### Crystals of two elements, calculated maximum zone-centre phonon frequency without LO shift and mean nearest-neighbour distance

The 9 crystals of two elements in the table come with their maximum zone-centre phonon frequency without LO shift and mean nearest-neighbour distance. These are MACE-MPA-0 results from MACE.

```
crystal             max. phonon at Γ, no LO shift (cm⁻¹)  mean nearest-neighbour distance (Å)
VN (rock salt)                                       234                                2.035
ZrB (rock salt)                                      230                                2.460
FeCu (P4/mmm)                                        247                                2.502
CoMo2 (Fmmm)                                         201                                2.552
Rh3Mo2 (P-3m1)                                       227                                2.684
Mn2Au (I4/mmm)                                       166                                2.703
CuAu2 (I4/mmm)                                       179                                2.714
Pd3Sn (Cu3Au type)                                   189                                2.869
Rb3Sb (P6_3/mmc)                                      85                                3.738
```

FeCu has the highest maximum zone-centre phonon frequency without LO shift here (247 cm⁻¹). Rb3Sb has the lowest (85 cm⁻¹). The mean nearest-neighbour distance and the maximum zone-centre phonon frequency without LO shift tend to move in opposite directions. Compare Pd3Sn (mean nearest-neighbour distance 2.869 Å, maximum zone-centre phonon frequency without LO shift 189 cm⁻¹) with Mn2Au (mean nearest-neighbour distance 2.703 Å, maximum zone-centre phonon frequency without LO shift 166 cm⁻¹). Here the crystal with the larger mean nearest-neighbour distance has the higher maximum zone-centre phonon frequency without LO shift.